The table below lists the lattice parameter a, density and minimum direct gap of 13 crystals with the cubic perovskite structure that contain fluorine, all calculated with r2SCAN in GPAW.

| crystal | a (Å) | density (g/cm³) | minimum direct gap (eV) |
|---|---|---|---|
| CsSrF3 | 4.776 | 4.230 | 7.1 |
| RbSnF3 | 4.687 | 4.212 | 1.8 |
| KSnF3 | 4.661 | 3.523 | 1.8 |
| KBaF3 | 4.648 | 3.860 | 5.3 |
| CsCaF3 | 4.522 | 4.130 | 8.0 |
| BaAgF3 | 4.520 | 5.432 | 2.4 |
| KCaF3 | 4.422 | 2.615 | 7.3 |
| RbCdF3 | 4.416 | 4.914 | 5.6 |
| NaCaF3 | 4.391 | 2.355 | 6.1 |
| LiCdF3 | 4.346 | 3.569 | 5.3 |
| BaNaF3 | 4.218 | 4.808 | 6.8 |
| RbMgF3 | 4.064 | 4.127 | 8.5 |
| NaMgF3 | 3.890 | 2.942 | 7.5 |

The density ranges from 2.355 g/cm³ for NaCaF3 up to 5.432 g/cm³ for BaAgF3. There is no evident pattern connecting the density with the lattice parameter a among these crystals.